### Calculated minimum optical phonon frequency and volume per atom of crystals that contain aluminium

Here we look at 10 crystals that contain aluminium. For each one, the minimum optical phonon frequency and volume per atom were calculated with PBE, using Quantum ESPRESSO.

```json
[
  {"crystal": "Al2SbP (P3m1)", "min. optical phonon at Γ (cm⁻¹)": 69.0, "volume per atom (Å³)": 25.2},
  {"crystal": "Li2AlGaO4 (C2/m)", "min. optical phonon at Γ (cm⁻¹)": 203.6, "volume per atom (Å³)": 8.7},
  {"crystal": "GaAlSb2 (P-4m2)", "min. optical phonon at Γ (cm⁻¹)": 59.2, "volume per atom (Å³)": 30.0},
  {"crystal": "ScAl2BiO6 (R3)", "min. optical phonon at Γ (cm⁻¹)": 126.6, "volume per atom (Å³)": 10.8},
  {"crystal": "Al3InN4 (P3m1)", "min. optical phonon at Γ (cm⁻¹)": 94.8, "volume per atom (Å³)": 11.9},
  {"crystal": "Al4P3N (Amm2)", "min. optical phonon at Γ (cm⁻¹)": 101.7, "volume per atom (Å³)": 17.9},
  {"crystal": "AlGaB2N4 (Pm)", "min. optical phonon at Γ (cm⁻¹)": 202.3, "volume per atom (Å³)": 8.6},
  {"crystal": "NbAlCo2 (P4/mmm)", "min. optical phonon at Γ (cm⁻¹)": 161.9, "volume per atom (Å³)": 12.8},
  {"crystal": "Al2GaAs3 (I-4m2)", "min. optical phonon at Γ (cm⁻¹)": 80.1, "volume per atom (Å³)": 23.6},
  {"crystal": "AlCl3 (R-3c)", "min. optical phonon at Γ (cm⁻¹)": 113.7, "volume per atom (Å³)": 21.2}
]
```

- Broadly speaking, where the volume per atom is larger, the minimum optical phonon frequency is lower.
- Not every pair follows this. The minimum optical phonon frequency of AlCl3 (113.7 cm⁻¹) is higher than that of Al3InN4 (94.8 cm⁻¹), even though AlCl3 has a larger volume per atom, 21.2 Å³ against 11.9 Å³.
- The volume per atom ranges from 8.6 Å³ for AlGaB2N4 up to 30.0 Å³ for GaAlSb2.